# Table of minimum direct gaps: crystals that contain sulfur

Here we compare 8 crystals that contain sulfur by their minimum direct gaps. The values are not measured but calculated, with r2SCAN in VASP 6.6.1. The mean atomic mass is not a result of the calculations. It follows directly from the chemical formula.

| crystal | structure | minimum direct gap (eV) | mean atomic mass (u) |
|---|---|---|---|
| Hf2Pt2SeS7 | Cm | 1.11 | 88 |
| Ba2S3 | I4_1md | 1.91 | 74 |
| NaBiS2 | R-3m | 1.95 | 74 |
| CdS | NiAs type | 1.22 | 72 |
| YAgS2 | R-3m | 2.62 | 65 |
| ZnCu2GeS4 | I-42m | 0.79 | 49 |
| BaLi2GeS4 | I-42m | 2.59 | 44 |
| KNiPS4 | P4_2/mnm | 1.22 | 37 |

There is no obvious connection here between minimum direct gap and mean atomic mass. The largest minimum direct gap in the table belongs to YAgS2, at 2.62 eV, and the smallest to ZnCu2GeS4, at 0.79 eV. A similar minimum direct gap does not mean a similar mean atomic mass. For YAgS2 the values are 2.62 eV and 65 u, for BaLi2GeS4 they are 2.59 eV and 44 u.